## Calculated band gaps of crystals of space group P4/mmm that contain oxygen

For 13 crystals of space group P4/mmm that contain oxygen, the table gives band gaps. The values come from PBE calculations that I run in Quantum ESPRESSO. Before these calculations, PBEsol serves to relax the crystal structures. The mean atomic mass is taken from the formula, not from the calculations.

| crystal | band gap (eV) | mean atomic mass (u) |
|---|---|---|
| Ba2CdHgO4 | 0.00 | 81.46 |
| BaSrHf2O6 | 3.83 | 67.79 |
| Ba2NbBiO6 | 0.00 | 67.25 |
| Ba3Fe2TeO5 | 0.00 | 66.48 |
| La2ZnSnO6 | 1.11 | 55.79 |
| Sr2ZrHfO6 | 3.60 | 54.09 |
| BaSrZr2O6 | 3.30 | 50.34 |
| ReMoO6 | 0.00 | 47.27 |
| MgCdO2 | 0.40 | 42.18 |
| BaSrTi2O6 | 1.85 | 41.67 |
| SrNb2O6 | 1.57 | 41.05 |
| SrZrAl2O6 | 1.80 | 32.88 |
| Sc3TiAl2O9 | 0.00 | 25.38 |

With one element going down a group (BaSrTi2O6 1.85 eV, BaSrZr2O6 3.30 eV, BaSrHf2O6 3.83 eV), the band gap rises step by step. I see no clear relation between the band gap and the mean atomic mass in this table. The band gaps here come from PBE, which usually underestimates them compared with measurement. These calculations do not show whether all of these crystals can be made, and some of them exist only on paper.